We calculated the effective hole mass and effective electron mass of 11 crystals that contain antimony with PBE, using ABINIT, and collected the results in the table.

```
crystal          structure  hole mass (mₑ)  electron mass (mₑ)
Na6SbPS8               P-4             1.2               0.575
AuSbS2                C2/c             1.3               0.555
TaBi2SbO8             Immm             1.5               0.382
BSb            zinc blende             0.2               0.335
NaLi5Sb2              P3m1             0.4               0.321
Li3Sb             P6_3/mmc             0.4               0.285
Cs3Sb                Fm-3m             0.8               0.149
Al3SbAsP              P3m1             0.2               0.149
Al2SbP                 R3m             0.2               0.149
Al3Ga2SbAs2P2           Cm             0.3               0.107
Al5GaSb6              P3m1             0.1               0.062
```

In most cases a crystal with a larger effective hole mass than another also has a larger effective electron mass. Not every pair follows this. For Cs3Sb and BSb the effective hole mass is 0.8 mₑ and 0.2 mₑ, and the effective electron mass is 0.149 mₑ and 0.335 mₑ, so Cs3Sb has the larger effective hole mass but the smaller effective electron mass. Take the 4 crystals that contain aluminium. Their mean effective electron mass is 0.117 mₑ, against 0.372 mₑ for the others.